**Calculated density of states near the Fermi level, mean nearest-neighbour distance and degree of spin polarisation near the Fermi level for crystals of space group P4mm**

We look at 9 crystals of space group P4mm in this table. The density of states near the Fermi level, mean nearest-neighbour distance and degree of spin polarisation near the Fermi level were calculated with PBEsol, using VASP 6.6.1.

```
crystal      DOS within 0.2 eV of the Fermi level (states/eV per atom)  mean nearest-neighbour distance (Å)  degree of spin polarisation (%)
SmB5C                                                              1.4                                 1.79                               91
FeCoNiPt                                                           1.0                                 2.42                               70
Zn2Fe3Co3C2                                                        0.7                                 2.00                               69
Fe3Ni3Pt2                                                          0.9                                 2.54                               44
Al3CoNiCu                                                          0.3                                 2.47                               16
Mn2Au2SbAs                                                         0.5                                 2.65                               10
InFeCuMo                                                           0.8                                 2.53                               10
TiVCd3Cu3                                                          0.7                                 2.60                                9
Al5CoNi3Cu                                                         0.4                                 2.48                                8
```

The degree of spin polarisation near the Fermi level spans a range from 8 % for Al5CoNi3Cu to 91 % for SmB5C. Crystals with a higher degree of spin polarisation near the Fermi level tend to have a smaller mean nearest-neighbour distance.

Compare Mn2Au2SbAs with Al5CoNi3Cu. The degree of spin polarisation near the Fermi level is 10 % for Mn2Au2SbAs and 8 % for Al5CoNi3Cu. By the tendency, you would expect the opposite of what we find: the mean nearest-neighbour distance of Mn2Au2SbAs is larger, 2.65 Å against 2.48 Å. Among the crystals that contain copper, 4 in all, the mean degree of spin polarisation near the Fermi level is 11 %. Among the others it is 57 %.